## Calculated minimum direct gaps of crystals that contain oxygen

We calculated the minimum direct gaps of 7 crystals that contain oxygen with LDA in CP2K. The table collects the results. Structural relaxation was carried out beforehand with PBEsol. The mean atomic mass is not computed but derived from the chemical formula.

```
crystal    structure  minimum direct gap (eV)  mean atomic mass (u)
KScTi2O6        Amm2                      2.9                  27.6
Y2O3            R-3c                      4.5                  45.2
Mg2ZrTiO6         R3                      3.2                  28.4
LaAlO3          R-3c                      3.9                  42.8
TiO2        P4_2/mnm                      1.7                  26.6
CdTiO3        Pna2_1                      2.3                  41.7
Y2O3            Ia-3                      4.1                  45.2
```

Among these crystals, Y2O3 (R-3c) has the largest minimum direct gap, at 4.5 eV, and TiO2 the smallest minimum direct gap, at 1.7 eV. The crystals with a higher mean atomic mass mostly also have a larger minimum direct gap. One exception is CdTiO3, whose mean atomic mass (41.7 u) is higher than that of KScTi2O6 (27.6 u) while its minimum direct gap (2.3 eV) is smaller than that of KScTi2O6 (2.9 eV).